## Crystals that contain potassium: mean nearest-neighbour distance and density

I ran PET-OMat-S calculations in UPET 0.3.1 for 12 crystals that contain potassium. The table gives their mean nearest-neighbour distance and density. The mean atomic mass is not a result of the calculations. It follows from the formula.

| crystal | mean nearest-neighbour distance (Å) | mean atomic mass (u) | density (g/cm³) |
|---|---|---|---|
| KGe2Br5 (I4/mcm) | 2.7114 | 72.98 | 3.72 |
| K2SiF6 (Fm-3m) | 1.9914 | 24.47 | 2.60 |
| KInTe2 (I4/mcm) | 3.0787 | 102.28 | 4.66 |
| KLiMoN2 (P-4m2) | 2.1600 | 34.00 | 3.53 |
| KMnRuAs2 (I-4m2) | 2.6470 | 68.99 | 5.29 |
| KTlO (C2/m) | 2.4862 | 86.49 | 5.76 |
| KLaHf2O6 (Pmm2) | 2.1931 | 63.10 | 7.44 |
| KSbN2O8 (R-3) | 1.5570 | 26.41 | 3.56 |
| K2CO3 (C2/c) | 1.7936 | 23.03 | 2.31 |
| KNi2Se2 (I4/mmm) | 2.5862 | 62.89 | 5.11 |
| K2PdAs2 (Cmcm) | 2.8469 | 66.89 | 3.79 |
| K3ScCl6 (Fm-3m) | 2.8143 | 37.50 | 1.91 |

The highest density belongs to KLaHf2O6, with 7.44 g/cm³. The lowest belongs to K3ScCl6, with 1.91 g/cm³. Crystals with a higher density mostly have a higher mean atomic mass as well. It is a tendency, not a strict rule. Against this, KLaHf2O6 has a higher density than KInTe2 (7.44 g/cm³ against 4.66 g/cm³). Its mean atomic mass, 63.10 u, is lower than that of KInTe2, 102.28 u. KInTe2 has the heavier atoms, yet it is the less dense of the two. Its atoms take up more room. The volume per atom is 36.45 Å³ for KInTe2 and 14.09 Å³ for KLaHf2O6. Density is mean atomic mass over volume per atom, so the larger volume decides it. A further case is KNi2Se2 next to KGe2Br5. The density is 5.11 g/cm³ for KNi2Se2 and 3.72 g/cm³ for KGe2Br5, which makes it higher for KNi2Se2. The mean atomic mass of KNi2Se2, at 62.89 u, is still lower than that of KGe2Br5, at 72.98 u. KGe2Br5 has the heavier atoms on average. It still comes out less dense than KNi2Se2. That is because its atoms take up more room: 32.57 Å³ for KGe2Br5, 20.42 Å³ for KNi2Se2. With density being mean atomic mass over volume per atom, the volume difference carries it.

Not all of these crystals are known to be makeable. Calculations of this kind cannot settle that. Some exist only on paper.